**Tabulated density, density of states near the Fermi level, formation energy and lattice parameter a of crystals of space group P-6m2 that contain iodine**

For 16 crystals of space group P-6m2 that contain iodine, the density, density of states near the Fermi level, formation energy and lattice parameter a were calculated with rev-vdW-DF2 in VASP. The values are collected in the following table.

```
crystal  density (g/cm³)  DOS within 0.2 eV of the Fermi level (states/eV per atom)  formation energy (eV/atom)  a (Å)
ScInPI              4.27                                                       0.35                      −0.749   3.93
ScInSbI             5.41                                                       0.89                      −0.520   3.75
ScInBiI             6.33                                                       0.63                      −0.518   3.66
NbSbI               7.42                                                       0.62                      −0.204   3.47
Al2PI               3.25                                                       0.37                      −0.163   3.86
ZnPbBiI             7.24                                                       0.27                      −0.147   3.91
Ga2BiI              5.81                                                       0.25                      −0.109   3.91
CrSbI               5.80                                                       0.77                       0.053   3.88
Al2SbI              3.78                                                       0.40                       0.056   3.95
MoAsI               7.62                                                       0.96                       0.088   3.41
VWP2I2              6.96                                                       1.17                       0.163   3.49
MoSbI               7.89                                                       1.09                       0.178   3.43
RuWP2I2             8.13                                                       0.79                       0.201   3.38
CrWP2I2             7.64                                                       0.66                       0.224   3.35
MoBiI               9.29                                                       1.19                       0.282   3.44
WSbI                9.93                                                       0.93                       0.455   3.37
```

- A crystal with a higher formation energy usually also has a higher density, with some exceptions.
- Al2SbI and ScInBiI run against this tendency. Al2SbI has the higher formation energy of the two (0.056 eV/atom and −0.518 eV/atom), while its density is lower (3.78 g/cm³ and 6.33 g/cm³).
- Likewise, CrSbI has a higher formation energy than NbSbI (0.053 eV/atom versus −0.204 eV/atom), while its density is lower, at 5.80 g/cm³ against 7.42 g/cm³.